Calculated substitution energy and distance to the site's neighbours of silver-doped crystals

Calculations with PBEsol in VASP 6.6.1 gave the substitution energy and distance to the site's neighbours of 17 silver-doped crystals, which are collected in this table.

\begin{tabular}{lrrrr}
\hline
crystal & crystal structure & defect & substitution energy (eV) & mean distance to neighbours (Å) \\
\hline
AuPd & R-3m & Ag-doped, −0.5\% biaxial strain in the (0001) plane, cell of 32 atoms & -0.06 & 2.8062 \\
CdCu2SnTe4 & I-42m & Ag-doped, cell of 32 atoms & 0.08 & 2.7158 \\
CuSe2 & Pnnm & Ag-doped, cell of 24 atoms & 0.30 & 2.6760 \\
CuAuSn2 & R3 & Ag-doped, cell of 24 atoms & 0.45 & 2.7738 \\
ZnHgS2 & P3m1 & Ag-doped, cell of 36 atoms & 0.54 & 2.4272 \\
NiCuSi & half-Heusler & Ag-doped, cell of 24 atoms & 0.74 & 2.4154 \\
GaInPt & half-Heusler & Ag-doped, cell of 24 atoms & 0.89 & 2.6921 \\
CdTe & zinc blende & Ag-doped, cell of 32 atoms & 1.18 & 2.7310 \\
Cd4Te3Se & R3m & Ag-doped, cell of 32 atoms & 1.43 & 2.6765 \\
NbAl2Ru & I-4m2 & Ag-doped, cell of 32 atoms & 1.52 & 2.8110 \\
Ga2CdGeN4 & I-4 & Ag-doped, +1.5\% biaxial strain in the (001) plane, cell of 32 atoms & 2.08 & 2.2189 \\
TiSnO3 & P4mm & Ag-doped, cell of 30 atoms & 2.41 & 2.5367 \\
Al2Pt & I4/mmm & Ag-doped, +1\% biaxial strain in the (001) plane, cell of 24 atoms & 2.44 & 2.6385 \\
Mg3ZnO4 & Cmmm & Ag-doped, cell of 32 atoms & 3.77 & 2.2436 \\
MgZn2O3 & P-3m1 & Ag-doped, +3\% biaxial strain in the (0001) plane, cell of 24 atoms & 6.02 & 2.2765 \\
SiO2 & C2/c & Ag-doped, cell of 24 atoms & 12.02 & 2.0125 \\
HfSiO4 & F-43m & Ag-doped, cell of 24 atoms & 12.07 & 1.9348 \\
\hline
\end{tabular}

The substitution energy ranged from −0.06 eV for Ag-doped AuPd to 12.07 eV for Ag-doped HfSiO4. Crystals with a larger distance to the site's neighbours mostly had a lower substitution energy. Ag-doped NbAl2Ru and Ag-doped CuSe2 went against this. With a distance to the site's neighbours of 2.8110 Å, Ag-doped NbAl2Ru exceeded Ag-doped CuSe2, at 2.6760 Å, yet the substitution energy of Ag-doped NbAl2Ru was 1.52 eV and thus higher than the 0.30 eV of Ag-doped CuSe2. The 3 crystals that contain silicon had a mean substitution energy of 8.28 eV, the others one of 1.65 eV.